# Mean nearest-neighbour distance and density across a set of crystals that contain oxygen

This update covers 11 crystals that contain oxygen, with the mean nearest-neighbour distance and density of each calculated with WC in GPAW.

```
crystal	structure	mean nearest-neighbour distance (Å)	density (g/cm³)
LaAuO3	cubic perovskite	2.237	9.0
SrZrO3	cubic perovskite	2.233	5.4
BaTaO3	cubic perovskite	2.210	8.9
YScO3	P3m1	2.150	5.0
TiO2	I4_1/amd	1.933	3.9
ScPO4	Cmmm	1.769	4.1
SnSiO4	P-6m2	1.692	2.6
SiO2	P3_221	1.629	2.6
BAsO4	I-4	1.513	3.6
NaCNO	R3m	1.511	1.9
MgCO3	R-3c	1.452	3.0
```

Of the crystals in the table, LaAuO3 has the highest density, at 9.0 g/cm³, and NaCNO the lowest, at 1.9 g/cm³. As a rough rule here, the higher the density, the larger the mean nearest-neighbour distance. A case that breaks the pattern is BAsO4 next to SnSiO4. Its density is higher, 3.6 g/cm³ compared with 2.6 g/cm³, and still its mean nearest-neighbour distance is smaller, 1.513 Å compared with 1.692 Å.